Calculations were carried out with SIESTA 5.4.2 at the PBEsol level for 10 films with (100) faces. The surface energy, minimum direct gap and ionisation energy obtained are listed below.

```
crystal,crystal structure,film,surface energy (J/m²),minimum direct gap (eV),ionisation energy (eV)
AlIn4SbP4(100),I-4,18.7 Å,0.83,1.168,4.5
CsCuO(100),Cmcm,5.9 Å,0.25,1.169,1.7
MgZn3O4(100),Imm2,6.9 Å,1.40,1.524,5.2
Ba2ZrS4(100),I4/mmm,4.9 Å,0.44,1.733,4.6
Mg5Te2S3(100),I-4m2,6.4 Å,0.56,2.000,5.1
Mg4CdS5(100),I-4m2,6.0 Å,0.66,2.803,5.9
SiGeO4(100),P-42_1m,6.5 Å,1.25,2.927,8.4
BaSrZr2O6(100),I-42m,11.6 Å,1.30,3.550,5.5
HfO2(100),P4_2/nmc,10.7 Å,1.33,3.762,5.7
Al2O3(100),C2/m,5.7 Å,0.97,4.281,7.1
```

The highest ionisation energy in the table is found for SiGeO4(100) (8.4 eV), and the lowest for CsCuO(100) (1.7 eV). Crystals with a larger minimum direct gap tend to have a higher ionisation energy as well. A departure from this tendency is seen for BaSrZr2O6(100) and Mg4CdS5(100). Although the minimum direct gap of BaSrZr2O6(100) (3.550 eV) is larger than that of Mg4CdS5(100) (2.803 eV), its ionisation energy is lower, at 5.5 eV against 5.9 eV. Although AlIn4SbP4(100) and CsCuO(100) have almost equal minimum direct gaps (1.168 eV and 1.169 eV), a clear difference in the ionisation energy is found, with 4.5 eV against 1.7 eV.